This table gives the Fermi velocity and density of states near the Fermi level for 11 crystals that contain platinum. The values come from calculations with LDA (VWN), done in FLEUR MaX-R8.1. The geometry of each crystal was relaxed beforehand, using PBEsol. The mean atomic mass in the table was not calculated. It is taken from the formula.

```
crystal	structure	mean atomic mass (u)	mean Fermi velocity (×10⁵ m/s)	DOS within 0.2 eV of the Fermi level (states/eV per atom)
CoPtSi2	P4/mmm	77.55	5.15	0.61
LiMgPtSn	F-43m	86.26	9.68	0.27
NiPtSi	half-Heusler	93.95	6.77	0.60
NiCu2Pt	C2/m	95.22	4.60	0.61
Ti2NbPt	Heusler	95.93	2.85	0.96
Ni2PtSn	Heusler	107.79	5.80	0.58
CuAgPtSn	F-43m	121.30	9.72	0.34
CuAgPt	P3m1	122.17	8.63	0.35
Pt2SiGe	P4/mmm	122.72	6.79	0.48
PtRu3	Cu3Au type	124.57	5.91	1.00
PtBi	NiAs type	202.03	9.17	0.47
```

The Fermi velocity of CuAgPtSn is 9.72 ×10⁵ m/s, the highest in the table. The Fermi velocity of Ti2NbPt is 2.85 ×10⁵ m/s, the lowest. As a tendency, the density of states near the Fermi level is lower in crystals whose Fermi velocity is higher. This does not hold for every pair.

The tendency fails for PtRu3 and NiCu2Pt. Of the two, PtRu3 has the higher Fermi velocity, with 5.91 ×10⁵ m/s against 4.60 ×10⁵ m/s. But the density of states near the Fermi level of PtRu3 is higher: 1.00 states/eV per atom against 0.61 states/eV per atom. The Fermi velocity is almost equal for Ni2PtSn (5.80 ×10⁵ m/s) and PtRu3 (5.91 ×10⁵ m/s). The density of states near the Fermi level, however, is 0.58 states/eV per atom for Ni2PtSn and 1.00 states/eV per atom for PtRu3.